**Calculated elastic constant C12 and volume per atom of crystals of space group P3m1**

The following table gives the calculated elastic constant C12 and volume per atom of 9 crystals of space group P3m1. The calculations were carried out with PBEsol in the unnamed plane-wave code.

| crystal | C12 (GPa) | volume per atom (Å³) |
|---|---|---|
| Al4PN3 | 93.6 | 12.48 |
| SiGe2Sn3 | 33.5 | 28.03 |
| HfTiNbN3 | 157.1 | 10.43 |
| AlInAsP | 48.6 | 24.02 |
| GaIn5Sb6 | 31.7 | 33.63 |
| SiGe2Pb3 | 30.4 | 30.96 |
| MgCd2O3 | 87.5 | 14.71 |
| Si4GeC5 | 105.2 | 10.64 |
| MoSi3C4 | 135.8 | 10.90 |

The values of the elastic constant C12 extend from 30.4 GPa, obtained for SiGe2Pb3, up to 157.1 GPa, obtained for HfTiNbN3. In general, a larger volume per atom is accompanied by a lower elastic constant C12, although the relation is not strict. The tendency does not hold for GaIn5Sb6 and SiGe2Pb3. Here GaIn5Sb6 has the larger volume per atom (33.63 Å³, against 30.96 Å³ for SiGe2Pb3), but its elastic constant C12, 31.7 GPa, is higher than the 30.4 GPa found for SiGe2Pb3.